For 9 lithium vacancies, the outward shift of the neighbours, maximum shift of a host atom, defect formation energy and density of states near the Fermi level were calculated with PBEsol, using the unnamed code, and are listed below.

| crystal | crystal structure | defect | mean outward shift of neighbours (Å) | max. shift of a host atom (Å) | defect formation energy (eV) | DOS within 0.4 eV of the Fermi level (states/eV per atom) |
|---|---|---|---|---|---|---|
| LiMnAs | P4/nmm | Li vacancy, cell of 23 atoms | 0.01 | 0.033 | 1.338 | 0.3 |
| LiMnPd2 | Heusler | Li vacancy, cell of 31 atoms | -0.04 | 0.045 | 1.778 | 0.3 |
| LiHg3 | P6_3/mmc | Li vacancy, +1.2% biaxial strain in the (0001) plane, cell of 23 atoms | -0.03 | 0.054 | 0.135 | 0.3 |
| LiTiO2 | R-3m | Li vacancy, cell of 27 atoms | 0.08 | 0.086 | 1.557 | 0.4 |
| Li7Mg | P-6m2 | Li vacancy (site 3 of 3), cell of 47 atoms | -0.03 | 0.092 | 0.739 | 0.5 |
| LiIn2Ru | Heusler | Li vacancy, cell of 31 atoms | -0.11 | 0.107 | 0.758 | 0.5 |
| Li | bcc | Li vacancy, cell of 53 atoms | -0.20 | 0.197 | 0.574 | 0.5 |
| Li4MgHg2Ge | R3m | Li vacancy (next to 3 Ge, 4 Hg, 4 Li and 3 Mg), cell of 31 atoms | -0.05 | 0.299 | 1.021 | 0.3 |
| Li7Sn2 | Cmmm | Li vacancy (site 1 of 6), cell of 35 atoms | -0.19 | 0.319 | 0.307 | 0.2 |

Crystals with a larger outward shift of the neighbours tend to have a smaller maximum shift of a host atom. Compared with the Li vacancy in LiMnPd2, the Li vacancy in LiTiO2 has a larger outward shift of the neighbours (0.08 Å against -0.04 Å) but a maximum shift of a host atom that is larger (0.086 Å against 0.045 Å). This pair runs against the tendency.